# Summary of density of states near the Fermi level, mean nearest-neighbour distance and formation energy in crystals that contain tin

WC calculations in SIESTA give the density of states near the Fermi level, mean nearest-neighbour distance and formation energy shown below for 15 crystals that contain tin.

```
crystal	structure	DOS within 0.2 eV of the Fermi level (states/eV per atom)	mean nearest-neighbour distance (Å)	formation energy (eV/atom)
Si4Ge2SnC3	R3m	0.124	2.038	0.36
Si3Ge2SnC2	Cm	0.252	2.089	0.29
Zn2SiSnBi4	I-4	0.078	2.745	0.25
Ge3SnPb2	I-4m2	0.136	2.718	0.20
NiCuAgSn	F-43m	0.400	2.686	0.09
Ag2AuSn3	Cmmm	0.379	3.043	0.02
CuAu2Sn	Heusler	0.258	2.824	0.00
AgAuSn8	C222	0.464	2.882	-0.06
SnP3	R-3m	0.233	2.362	-0.06
Nb3V3Sn2	R32	1.366	2.631	-0.11
Sn6O	P-31m	0.559	2.484	-0.18
AuPdSn8	C222	0.403	2.816	-0.20
Ni3Pd3Sn2	Pm	0.533	2.639	-0.27
MgAuSn	half-Heusler	0.340	2.795	-0.43
SnSbF	P-6m2	0.484	2.793	-0.80
```

Broadly, a crystal with a higher density of states near the Fermi level has a lower formation energy. An exception: AgAuSn8 has the higher density of states near the Fermi level (0.464 states/eV per atom against 0.340 states/eV per atom for MgAuSn) but a higher formation energy (-0.06 eV/atom against -0.43 eV/atom). Likewise, NiCuAgSn has a higher density of states near the Fermi level than SnP3 (0.400 states/eV per atom versus 0.233 states/eV per atom) but a higher formation energy (0.09 eV/atom versus -0.06 eV/atom). The 3 crystals that contain silicon have a mean density of states near the Fermi level of 0.151 states/eV per atom, the others one of 0.463 states/eV per atom. Nb3V3Sn2 shows the highest density of states near the Fermi level here (1.366 states/eV per atom), while Zn2SiSnBi4 shows the lowest (0.078 states/eV per atom).